Each of the 13 films with (100) faces below was calculated with PBEsol in VASP, and the table gives the resulting density of states near the Fermi level, work function and surface energy.

<table>
<tr><th>crystal</th><th>crystal structure</th><th>film</th><th>DOS within 0.2 eV of the Fermi level (states/eV per atom)</th><th>work function (eV)</th><th>surface energy (J/m²)</th></tr>
<tr><td>Al5Ni(100)</td><td>C2/m</td><td>6.7 Å</td><td>0.48</td><td>4.1</td><td>0.98</td></tr>
<tr><td>ZrGe(100)</td><td>NiAs type</td><td>9.4 Å</td><td>0.56</td><td>4.2</td><td>1.62</td></tr>
<tr><td>CoMo2S4(100)</td><td>C2/m</td><td>16.6 Å</td><td>0.57</td><td>3.9</td><td>2.64</td></tr>
<tr><td>LaCoSi(100)</td><td>P4/nmm</td><td>10.0 Å</td><td>0.57</td><td>3.0</td><td>1.30</td></tr>
<tr><td>LaPd2Ge2(100)</td><td>I4/mmm</td><td>8.7 Å</td><td>0.63</td><td>4.0</td><td>1.32</td></tr>
<tr><td>ZrGa3(100)</td><td>I4/mmm</td><td>5.8 Å</td><td>0.65</td><td>4.2</td><td>1.68</td></tr>
<tr><td>NbAl2Ni(100)</td><td>I-4m2</td><td>5.7 Å</td><td>0.73</td><td>4.3</td><td>2.09</td></tr>
<tr><td>Mn2CuSn(100)</td><td>Ama2</td><td>8.6 Å</td><td>0.79</td><td>4.5</td><td>1.42</td></tr>
<tr><td>MnAlGe(100)</td><td>P4/nmm</td><td>3.9 Å</td><td>0.84</td><td>4.5</td><td>1.64</td></tr>
<tr><td>ZrTaIr2Si2(100)</td><td>Pmn2_1</td><td>5.8 Å</td><td>0.86</td><td>4.6</td><td>2.91</td></tr>
<tr><td>TiTaCo2Si2(100)</td><td>Pmn2_1</td><td>3.6 Å</td><td>0.96</td><td>4.5</td><td>2.61</td></tr>
<tr><td>CoPdGe(100)</td><td>P4/nmm</td><td>5.4 Å</td><td>1.04</td><td>4.7</td><td>1.84</td></tr>
<tr><td>PrSbTe(100)</td><td>P4/nmm</td><td>4.3 Å</td><td>2.21</td><td>4.9</td><td>0.65</td></tr>
</table>

The largest work function in the set belongs to PrSbTe(100) at 4.9 eV, the smallest to LaCoSi(100) at 3.0 eV. Crystals with a higher density of states near the Fermi level mostly have a larger work function as well, though not in every case. This does not hold for LaCoSi(100) against Al5Ni(100). With 0.57 states/eV per atom its density of states near the Fermi level is higher than the 0.48 states/eV per atom of Al5Ni(100), but its work function is smaller: 3.0 eV compared with 4.1 eV.